For 15 crystals of 5 elements I ran PBE calculations in VASP 6.6.1. The table shows the resulting band gaps. I took the crystal structures from an earlier relaxation with r2SCAN and did not relax them again. I didn't compute the mean atomic mass. It is simply worked out from the formula.

```json
[
  {"crystal": "Hf2Ti2NbC2N3", "structure": "Imm2", "band gap (eV)": 0.00, "mean atomic mass (u)": 61},
  {"crystal": "MgZnCd6Hg2Se10", "structure": "P1", "band gap (eV)": 0.40, "mean atomic mass (u)": 98},
  {"crystal": "Zn4SiGeSn2N8", "structure": "P1", "band gap (eV)": 1.28, "mean atomic mass (u)": 44},
  {"crystal": "Ti2WMoSi4Ge4", "structure": "C2", "band gap (eV)": 0.00, "mean atomic mass (u)": 65},
  {"crystal": "Li4Cd2GeSnS8", "structure": "Pm", "band gap (eV)": 2.18, "mean atomic mass (u)": 44},
  {"crystal": "Hf2TiTaNbC5", "structure": "Imm2", "band gap (eV)": 0.00, "mean atomic mass (u)": 74},
  {"crystal": "Si3GeSeN4O", "structure": "P1", "band gap (eV)": 3.71, "mean atomic mass (u)": 31},
  {"crystal": "ZrHfTiSiO8", "structure": "P2", "band gap (eV)": 2.66, "mean atomic mass (u)": 39},
  {"crystal": "Y2Sc2Ga2InN7", "structure": "Imm2", "band gap (eV)": 1.13, "mean atomic mass (u)": 44},
  {"crystal": "Hf2Ti2NbC3N2", "structure": "Imm2", "band gap (eV)": 0.00, "mean atomic mass (u)": 61},
  {"crystal": "AlGaIn2Sb2As2", "structure": "P-4m2", "band gap (eV)": 0.00, "mean atomic mass (u)": 90},
  {"crystal": "AlGaIn2Sb2As2", "structure": "Pmm2", "band gap (eV)": 0.00, "mean atomic mass (u)": 90},
  {"crystal": "Zn4AsPH2O10", "structure": "P1", "band gap (eV)": 2.86, "mean atomic mass (u)": 29},
  {"crystal": "CsNaPdI2Br4", "structure": "I-4m2", "band gap (eV)": 0.49, "mean atomic mass (u)": 93},
  {"crystal": "Hf2Ti2NbC4N", "structure": "Imm2", "band gap (eV)": 0.00, "mean atomic mass (u)": 61}
]
```

As a rough trend, the entries with a higher mean atomic mass have a smaller band gap. I'd point to CsNaPdI2Br4 and Hf2Ti2NbC2N3 as one exception. The mean atomic mass is 93 u for CsNaPdI2Br4 and 61 u for Hf2Ti2NbC2N3, while the band gap is 0.49 eV for CsNaPdI2Br4 and 0.00 eV for Hf2Ti2NbC2N3, so the band gap of CsNaPdI2Br4 is larger despite its higher mean atomic mass.

A further case is MgZnCd6Hg2Se10 against Ti2WMoSi4Ge4. Although MgZnCd6Hg2Se10 has the higher mean atomic mass (98 u vs. 65 u), the band gap of MgZnCd6Hg2Se10 is larger than that of Ti2WMoSi4Ge4, 0.40 eV vs. 0.00 eV. Averaged over the 3 crystals that contain oxygen, the band gap is 3.08 eV. For the rest it is 0.46 eV.